## Crystals of space group Pc and their computed bulk modulus, shear modulus and minimum optical phonon frequency

Here we gather the calculated bulk modulus, shear modulus and minimum optical phonon frequency of 11 crystals of space group Pc. Every value was obtained with MACE-MPA-0 using MACE.

| crystal | bulk modulus (GPa) | shear modulus (GPa) | min. optical phonon at Γ (cm⁻¹) |
|---|---|---|---|
| Mg2SiGeN4 | 155.71 | 91 | 163.47 |
| Na2BeSiO4 | 89.01 | 54 | 121.09 |
| Fe2GeSeS2 | 110.25 | 88 | 107.36 |
| TaNbP2 | 214.10 | 122 | 97.81 |
| Zn2SiGeP4 | 80.99 | 40 | 77.95 |
| HfVS4 | 48.87 | 27 | 64.91 |
| Zn2SiGeAs4 | 69.50 | 30 | 58.89 |
| HfVO4 | 191.43 | 66 | 51.44 |
| HfVSe4 | 43.11 | 22 | 48.92 |
| TaSbP4O10 | 44.41 | 21 | 41.06 |
| TaBiP4O10 | 43.38 | 19 | 25.00 |

The minimum optical phonon frequency ranges from 25.00 cm⁻¹ for TaBiP4O10 up to 163.47 cm⁻¹ for Mg2SiGeN4, so these two crystals mark the lowest and the highest minimum optical phonon frequency in the table. Crystals with a higher minimum optical phonon frequency tend to have a higher shear modulus as well, although this is a tendency rather than a strict rule. A counterexample is provided by Na2BeSiO4, whose minimum optical phonon frequency of 121.09 cm⁻¹ is higher than the 97.81 cm⁻¹ of TaNbP2, while its shear modulus (54 GPa) is nevertheless lower than the 122 GPa of TaNbP2. Another case runs against the tendency too. The minimum optical phonon frequency of Zn2SiGeP4 is higher than that of HfVO4, 77.95 cm⁻¹ as against 51.44 cm⁻¹, but Zn2SiGeP4 shows a lower shear modulus, 40 GPa as opposed to 66 GPa. Going down a group for one element, as in HfVO4 51.44 cm⁻¹, HfVS4 64.91 cm⁻¹, HfVSe4 48.92 cm⁻¹, does not produce a steady trend in the minimum optical phonon frequency. Calculations of this kind do not show whether all of these crystals can actually be made, and some of them exist only on paper.